# Computed electron affinity and maximum atomic spin moment for sheets that contain manganese

Calculated electron affinity and maximum atomic spin moment for 6 sheets that contain manganese follow. Method: PBE, program: GPAW. The crystal structures used here had been relaxed with PBEsol.

```
crystal     electron affinity (eV)  max. spin moment of an atom (μB)
MnCdCl4                        4.3                              4.34
MnCdBr2Cl2                     4.2                              4.33
MgMnBr4                        3.9                              4.35
MnI2                           4.1                              4.20
MnCdBr4                        4.3                              4.31
MnCdBr3Cl                      4.2                              4.32
```

Averaged over the 3 crystals that contain chlorine, electron affinity is 4.2 eV. Over the remaining crystals it is 4.1 eV. Maximum atomic spin moment and electron affinity show no clear relation in this table.